Reading a table of elastic constant C12 and transverse speed of sound for crystals of four elements

Each row of the table is one of 12 crystals of four elements, and the columns give the elastic constant C12 and transverse speed of sound. These values were obtained by calculation with PBEsol in Quantum ESPRESSO 7.5.

```
crystal             C12 (GPa)  transverse speed of sound (km/s)
Cd2HgTe2Se (I-4m2)      28.29                               1.5
MgCdHgSe3 (P3m1)        41.21                               1.6
K2IBrO6 (R3m)           15.61                               2.0
ZnBeTeSe (R3m)          39.22                               2.6
Y2AlInN4 (P3m1)        106.23                               2.7
Ba2NiWO6 (Fm-3m)       112.14                               3.1
ScZnInO4 (R3m)         154.58                               3.1
ScAl2InN4 (I-4)        139.88                               4.0
Sr2TaAlO6 (Fm-3m)      113.96                               4.1
Ba2TiMnO6 (Fm-3m)      116.96                               4.2
Al4SeC2S (I-4)          78.50                               4.5
Al2InBN4 (P-42m)       162.78                               5.0
```

Of all the crystals listed, Al2InBN4 has the highest elastic constant C12 and K2IBrO6 the lowest elastic constant C12, with 162.78 GPa and 15.61 GPa. In this table, elastic constant C12 and transverse speed of sound tend to move in the same direction, with a higher elastic constant C12 in most cases pairing with a higher transverse speed of sound. Not every pair follows this rule. ScZnInO4 has a higher elastic constant C12 than Al4SeC2S (154.58 GPa against 78.50 GPa), yet its transverse speed of sound is lower: 3.1 km/s against 4.5 km/s. A mean elastic constant C12 of 140.87 GPa for the 4 crystals that contain indium stands against 68.24 GPa for all the others.